Calculated values of the gap between filled and empty levels and substitution energy for 8 hafnium-doped crystals are collected in the table. The calculations used LDA in VASP 6.6.1.

```
crystal     crystal structure                      defect  gap between filled and empty levels (eV)  substitution energy (eV)
Mg2TiGeO6                  R3  Hf-doped, cell of 40 atoms                                      3.36                     -0.88
BaZrO3       cubic perovskite  Hf-doped, cell of 35 atoms                                      3.16                     -0.50
SrTiO3       cubic perovskite  Hf-doped, cell of 40 atoms                                      1.86                     -0.60
NbP                    I4_1md  Hf-doped, cell of 36 atoms                                      0.00                     -0.19
GaInO3                    R3c  Hf-doped, cell of 40 atoms                                      0.00                     -4.25
YScN2                    P3m1  Hf-doped, cell of 36 atoms                                      0.00                     -1.12
ScNbCo2Sb2                R3m  Hf-doped, cell of 24 atoms                                      0.00                      0.92
Y2Ni2SiTe                 R3m  Hf-doped, cell of 24 atoms                                      0.00                      0.54
```

For these crystals, the substitution energy does not follow the gap between filled and empty levels in any clear way.

Defect energies in this section assume neutral defects and atoms exchanged with the pure elements.